Results for films that contain gold: work function and density of states near the Fermi level

For 11 films that contain gold, the work function and density of states near the Fermi level were calculated with optB86b-vdW using VASP, and the results are collected in the table below. Before these calculations, all structures had been relaxed with PBEsol.

\begin{tabular}{lrrrr}
\hline
crystal & crystal structure & film & work function (eV) & DOS within 0.2 eV of the Fermi level (states/eV per atom) \\
\hline
Y2CdAuPb2(110) & – & 10 Å, Cd at the surface & 4.319 & 0.67 \\
Y2AuIrPb2(110) & – & 10 Å, Ir at the surface & 3.671 & 0.59 \\
In4Au3Sn8(001) & – & 10 Å, In at the surface & 4.001 & 0.53 \\
MgAu(110) & CsCl type & 4.6 Å & 4.022 & 0.53 \\
YAuPb(110) & – & 10 Å, Au at the surface & 3.917 & 0.51 \\
AuSn4(001) & – & 10 Å, Sn at the surface & 4.487 & 0.46 \\
Ag4Au3Sn8(001) & – & 10 Å, Ag at the surface & 4.414 & 0.46 \\
MnAu2(001) & I4/mmm & 17.4 Å & 5.072 & 0.44 \\
CuAuSn2(11-20) & P-3m1 & 8.5 Å & 4.674 & 0.43 \\
NiCu4Au2(001) & – & 8 Å, Au at the surface & 5.218 & 0.39 \\
Au3Sn8Sb4(001) & – & 10 Å, Sb at the surface & 4.366 & 0.35 \\
\hline
\end{tabular}

As a rule, though not in every case, the density of states near the Fermi level is lower where the work function is larger. For Y2CdAuPb2(110) and YAuPb(110) the pattern is reversed: Y2CdAuPb2(110) has the larger work function (4.319 eV vs 3.917 eV) but the higher density of states near the Fermi level (0.67 states/eV per atom vs 0.51 states/eV per atom). A second departure from the trend is found for MnAu2(001) and Au3Sn8Sb4(001). Although the work function of MnAu2(001) is larger (5.072 eV compared with 4.366 eV), its density of states near the Fermi level is higher, at 0.44 states/eV per atom against 0.35 states/eV per atom for Au3Sn8Sb4(001).